**Minimum direct gap, surface energy and electron affinity for a set of films with (010) faces**

Listed here are 9 films with (010) faces together with their minimum direct gap, surface energy and electron affinity, each obtained from a PBE calculation in VASP.

<table>
<tr><th>crystal</th><th>crystal structure</th><th>film</th><th>minimum direct gap (eV)</th><th>surface energy (J/m²)</th><th>electron affinity (eV)</th></tr>
<tr><td>Li2PdO2(010)</td><td>Immm</td><td>5.7 Å</td><td>1.348</td><td>0.62</td><td>3.16</td></tr>
<tr><td>Si3GeC4(010)</td><td>Cm</td><td>5.7 Å</td><td>0.530</td><td>1.02</td><td>4.34</td></tr>
<tr><td>KCdCl3(010)</td><td>Pnma</td><td>8.1 Å</td><td>3.668</td><td>0.16</td><td>3.47</td></tr>
<tr><td>ZnCd3Te2Se2(010)</td><td>Cm</td><td>4.4 Å</td><td>1.987</td><td>0.16</td><td>3.59</td></tr>
<tr><td>Cd5Te3Se2(010)</td><td>Cm</td><td>6.9 Å</td><td>1.432</td><td>0.24</td><td>4.00</td></tr>
<tr><td>Ga3InN4(010)</td><td>Cm</td><td>5.0 Å</td><td>0.779</td><td>1.49</td><td>4.63</td></tr>
<tr><td>Sc4AlInN6(010)</td><td>Cmmm</td><td>20.2 Å</td><td>0.414</td><td>0.94</td><td>3.40</td></tr>
<tr><td>Sc3In2N5(010)</td><td>Immm</td><td>4.6 Å</td><td>1.399</td><td>0.90</td><td>2.57</td></tr>
<tr><td>SiGeO4(010)</td><td>P2_1/c</td><td>4.4 Å</td><td>3.050</td><td>0.80</td><td>5.61</td></tr>
</table>

Among the 3 crystals that contain cadmium, the surface energy averages 0.19 J/m², while the others average 0.96 J/m². The surface energy and the minimum direct gap tend to move in opposite directions: a higher surface energy usually comes with a smaller minimum direct gap. Not every pair follows the pattern. For Ga3InN4(010) and Sc4AlInN6(010), the surface energies are 1.49 J/m² and 0.94 J/m², so Ga3InN4(010) has the higher surface energy, yet the minimum direct gaps are 0.779 eV and 0.414 eV, and the minimum direct gap of Ga3InN4(010) is the larger one.